# Table of basal-plane product of resistivity and mean free path and elastic constant C44 for crystals of space group I4/mmm

Here we list basal-plane product of resistivity and mean free path and elastic constant C44 for 10 crystals of space group I4/mmm. The calculations used PBE and were run in VASP.

\begin{tabular}{lrr}
\hline
crystal & basal-plane product of resistivity and mean free path (×10⁻¹⁶ Ω m²) & C44 (GPa) \\
\hline
WSi2 & 54.38 & 199.3 \\
Hf2TaC3 & 13.60 & 190.6 \\
HfTa2C3 & 9.56 & 183.9 \\
Hf2TiC3 & 29.89 & 163.3 \\
Hf2Zn & 10.56 & 97.3 \\
TiAl3 & 14.20 & 91.9 \\
Zr2Zn & 9.33 & 66.9 \\
TiW2 & 5.61 & 45.6 \\
BaZn2B2 & 10.90 & 43.6 \\
Au & 8.70 & 29.7 \\
\hline
\end{tabular}

Among these crystals, the elastic constant C44 of WSi2 is highest, at 199.3 GPa. The elastic constant C44 of Au is lowest, at 29.7 GPa. Sorting by elastic constant C44 roughly sorts by basal-plane product of resistivity and mean free path too. Crystals with a higher elastic constant C44 mostly have a larger basal-plane product of resistivity and mean free path. Compare HfTa2C3 and TiAl3. HfTa2C3 has the higher elastic constant C44, 183.9 GPa against 91.9 GPa. But its basal-plane product of resistivity and mean free path is smaller, 9.56 ×10⁻¹⁶ Ω m² against 14.20 ×10⁻¹⁶ Ω m². Hf2TaC3 and Hf2TiC3 are another exception. Hf2TaC3 has the higher elastic constant C44 (190.6 GPa against 163.3 GPa), but its basal-plane product of resistivity and mean free path is smaller: 13.60 ×10⁻¹⁶ Ω m² against 29.89 ×10⁻¹⁶ Ω m².